The change in volume per atom, distance to the site's neighbours and substitution energy of 8 lead-doped crystals that contain platinum appear in the table that follows. They come from calculations with r2SCAN, carried out in VASP 6.6.1.

| crystal | crystal structure | defect | change in volume (%) | mean distance to neighbours (Å) | substitution energy (eV) |
|---|---|---|---|---|---|
| Al3Pt2 | P-3m1 | Pb-doped, cell of 45 atoms | 1.65 | 2.9340 | 2.64 |
| AlPt3 | Cu3Au type | Pb-doped, cell of 32 atoms | 2.18 | 2.8587 | 2.60 |
| MgPt5P | P4/mmm | Pb-doped, cell of 28 atoms | 1.93 | 2.8758 | 2.37 |
| InPt7 | Fm-3m | Pb-doped, cell of 32 atoms | 0.80 | 2.8589 | 1.38 |
| In2Pt8As | P4/mmm | Pb-doped, cell of 44 atoms | 0.55 | 2.8911 | 1.29 |
| In2Pt | antifluorite | Pb-doped, cell of 24 atoms | 0.99 | 2.8224 | 0.68 |
| CdPt3 | Cu3Au type | Pb-doped, cell of 32 atoms | 0.89 | 2.8696 | 0.48 |
| PtSn2 | fluorite | Pb-doped, cell of 24 atoms | 0.79 | 2.9027 | 0.34 |

As a general tendency, where the change in volume per atom is larger, the substitution energy is higher too. Compare Pb-doped In2Pt with Pb-doped InPt7: Pb-doped In2Pt has the larger change in volume per atom, 0.99 % as against 0.80 %, and yet its substitution energy (0.68 eV) is lower than that of Pb-doped InPt7 (1.38 eV).